The table below lists the change in volume per atom, substitution energy and distance to the site's neighbours of 17 antimony-doped crystals, which I calculated with PET-OMAD-S in UPET.

| crystal | crystal structure | defect | change in volume (%) | substitution energy (eV) | mean distance to neighbours (Å) |
|---|---|---|---|---|---|
| SiC | P3m1 | Sb-doped, cell of 40 atoms | 2.3 | 3.5 | 2.0540 |
| Si3Sn | P-6m2 | Sb-doped, cell of 32 atoms | 1.9 | 0.6 | 2.6204 |
| Si3GeSnC3 | P3m1 | Sb-doped, cell of 32 atoms | 2.9 | 2.0 | 2.2174 |
| Si5Ge5SnC | Pm | Sb-doped, cell of 24 atoms | 3.7 | -0.1 | 2.6214 |
| Si5Ge | P3m1 | Sb-doped, cell of 36 atoms | 1.3 | 0.9 | 2.5622 |
| ZnO | rock salt | Sb-doped, cell of 54 atoms | 2.8 | 2.6 | 2.2577 |
| TaN | WC type | Sb-doped, cell of 36 atoms | 1.6 | 5.3 | 2.3827 |
| Ga4AsP3 | P-43m | Sb-doped, cell of 32 atoms | 1.5 | 0.7 | 2.5581 |
| Pt3Pb | Cu3Au type | Sb-doped, cell of 32 atoms | -0.3 | -0.3 | 2.8421 |
| Se | C2 | Sb-doped, +2% biaxial strain in the (11-20) plane, cell of 24 atoms | 0.8 | -0.2 | 2.7057 |
| Si7SnC8 | F-43m | Sb-doped, cell of 32 atoms | 2.5 | 2.9 | 2.0962 |
| CoNi3Si8 | I4/mmm | Sb-doped, cell of 24 atoms | 4.1 | 2.0 | 2.4406 |
| Si3Ge4Sn | I2_12_12_1 | Sb-doped, cell of 32 atoms | 2.3 | 0.6 | 2.6389 |
| NbO | Pm-3m | Sb-doped, cell of 24 atoms | 2.5 | 3.8 | 2.2316 |
| W5Si6Ge4 | Cm | Sb-doped, cell of 30 atoms | 1.7 | 1.5 | 2.7268 |
| Au5Sn | R32 | Sb-doped, cell of 24 atoms | 0.4 | 0.5 | 2.9580 |
| KBi2 | cubic Laves | Sb-doped, cell of 24 atoms | -0.7 | 0.1 | 3.3031 |

In this set, the distance to the site's neighbours is largest for Sb-doped KBi2 and smallest for Sb-doped SiC. There is a general tendency for the distance to the site's neighbours to be smaller when the substitution energy is higher. This does not hold for Sb-doped W5Si6Ge4 and Sb-doped Si3Sn. Although the substitution energy of Sb-doped W5Si6Ge4 is higher (1.5 eV compared with 0.6 eV), its distance to the site's neighbours of 2.7268 Å is larger than the 2.6204 Å of Sb-doped Si3Sn. I find a mean distance to the site's neighbours of 2.2473 Å for the 4 crystals that contain carbon, and 2.6329 Å for the rest.

The defects are neutral, and their energies are for atoms exchanged with the pure elements.